Values of maximum shift of a host atom and maximum gap near the Fermi level for a set of lithium vacancies

Here are 10 lithium vacancies with their maximum shift of a host atom and maximum gap near the Fermi level, calculated with PBEsol using GPAW.

<table>
<tr><th>crystal</th><th>crystal structure</th><th>defect</th><th>max. shift of a host atom (Å)</th><th>max. gap near the Fermi level (eV)</th></tr>
<tr><td>LiCl</td><td>rock salt</td><td>Li vacancy, cell of 31 atoms</td><td>0.07</td><td>6.4</td></tr>
<tr><td>Li6BrCl5</td><td>P2/m</td><td>Li vacancy (site 4 of 4), cell of 23 atoms</td><td>0.21</td><td>5.9</td></tr>
<tr><td>Li5BrCl4</td><td>Immm</td><td>Li vacancy (site 3 of 3), cell of 29 atoms</td><td>0.11</td><td>5.7</td></tr>
<tr><td>NaLiCl2</td><td>P4/mmm</td><td>Li vacancy, cell of 31 atoms</td><td>0.27</td><td>5.6</td></tr>
<tr><td>LiAlH4</td><td>I4_1/a</td><td>Li vacancy, cell of 59 atoms</td><td>0.18</td><td>3.5</td></tr>
<tr><td>Li2S</td><td>antifluorite</td><td>Li vacancy, cell of 47 atoms</td><td>0.17</td><td>3.3</td></tr>
<tr><td>KNaLi2Te2</td><td>Pmma</td><td>Li vacancy, cell of 23 atoms</td><td>0.15</td><td>2.0</td></tr>
<tr><td>LiAg2BrCl2</td><td>P3m1</td><td>Li vacancy, cell of 23 atoms</td><td>0.12</td><td>1.7</td></tr>
<tr><td>LiSrH3</td><td>cubic perovskite</td><td>Li vacancy, cell of 39 atoms</td><td>0.06</td><td>1.6</td></tr>
<tr><td>BaLi3GaTe4</td><td>P-43m</td><td>Li vacancy, cell of 35 atoms</td><td>0.94</td><td>0.8</td></tr>
</table>

The largest maximum gap near the Fermi level belongs to the Li vacancy in LiCl (6.4 eV), while the Li vacancy in BaLi3GaTe4 has the smallest (0.8 eV). No clear link shows up between the maximum gap near the Fermi level and the maximum shift of a host atom in this set.